# Calculated band gap and mean nearest-neighbour distance of crystals of four elements

We ran PBEsol calculations in Quantum ESPRESSO for 18 crystals of four elements and report their band gap and mean nearest-neighbour distance in the following table.

```
crystal     structure  band gap (eV)  mean nearest-neighbour distance (Å)
In4SbAs2P        Amm2            0.0                               2.6150
MgAu2GeSe4      I-42m            0.0                               2.4764
TiTa2NbN4        Pmm2            0.0                               2.1900
VMnAlB2          Amm2            0.0                               2.0158
Sr2NbRuO6      P4/mmm            0.0                               2.1142
AlNiCuRh         Pmm2            0.0                               2.5262
HfTi2CN2         Imm2            0.0                               2.1338
Y3ScIn2N6        Pmmm            0.4                               2.3447
ScIn3B2N6          Cm            0.5                               1.7693
Al2GaIn3N6       P31m            0.8                               1.9595
Al2GaIn2P5         C2            1.6                               2.3968
Cd2BiSbO6          R3            1.6                               2.0950
Na3ScIn2S6       C2/m            1.8                               2.6680
NaLaSn2O6       I-42m            2.0                               2.1434
La2ScInO6       Fm-3m            2.5                               2.1850
K5PS4Cl2         Amm2            2.8                               2.6410
SiGeN2O          P2_1            3.8                               1.6987
LiZnPO4           I-4            4.2                               1.6726
```

At the top of the range in mean nearest-neighbour distance sits Na3ScIn2S6 with 2.6680 Å, and at the bottom LiZnPO4 with 1.6726 Å. We see no clear connection between the mean nearest-neighbour distance and the band gap among these crystals. The mean nearest-neighbour distance barely separates Sr2NbRuO6 and NaLaSn2O6, at 2.1142 Å and 2.1434 Å. The band gap does: 0.0 eV against 2.0 eV.

With PBEsol, calculated band gaps usually come out smaller than measured values. Not every crystal here is known to be makeable. Calculations of this kind cannot show that, and some of these crystals exist only on paper.